### The maximum shift of a host atom and density of states near the Fermi level of point defects in crystals that contain titanium as calculated

Below are 14 point defects in crystals that contain titanium with their maximum shift of a host atom and density of states near the Fermi level. All values are calculated, with r2SCAN in VASP 6.6.1.

```
crystal     crystal structure                                                             defect  max. shift of a host atom (Å)  DOS within 0.4 eV of the Fermi level (states/eV per atom)
Ti3Au                   Pm-3n                                Ti-on-Au antisite, cell of 32 atoms                           0.04                                                      1.164
TiAl3                    C2/m                       Al vacancy (next to 12 Al), cell of 23 atoms                           0.10                                                      0.586
Ti3Be2Ga                P-3m1  Be-on-Ti antisite (next to 6 Be, 2 Ga and 6 Ti), cell of 36 atoms                           0.30                                                      0.577
Ti3NbO8                  Pmm2                          O vacancy (site 6 of 6), cell of 23 atoms                           0.15                                                      0.467
TiPd5Si                P4/mmm                 Ti-on-Pd antisite (12-fold site), cell of 28 atoms                           0.07                                                      0.457
HfTi3N4                 Pm-3m                                   O interstitial, cell of 33 atoms                           0.53                                                      0.403
Ti4CN3                   Cmmm                          N vacancy (site 1 of 2), cell of 31 atoms                           0.11                                                      0.352
TiPt7Si8                   Pm                         Si vacancy (site 2 of 8), cell of 31 atoms                           0.14                                                      0.316
TiSi2                    Cmcm                         Si vacancy (8-fold site), cell of 29 atoms                           0.09                                                      0.310
TiTaMo2Si8               C222                                       Mo vacancy, cell of 23 atoms                           0.19                                                      0.307
ZrTiCN                    R3m                                        C vacancy, cell of 27 atoms                           0.15                                                      0.304
TiAl6W                   C2/m   Ti-on-Al antisite (next to 8 Al, 2 Ti and 2 W), cell of 24 atoms                           0.11                                                      0.297
Zr2HfTiN4                Pmm2                         Zr vacancy (site 1 of 2), cell of 31 atoms                           0.11                                                      0.292
TiMoN2                   Pmm2                                Mo-on-Ti antisite, cell of 32 atoms                           0.02                                                      0.177
```

In this table the largest maximum shift of a host atom belongs to the O interstitial in HfTi3N4, with 0.53 Å, and the smallest maximum shift of a host atom to the Mo-on-Ti antisite in TiMoN2, with 0.02 Å. There is no clear tendency linking the maximum shift of a host atom with the density of states near the Fermi level among these crystals.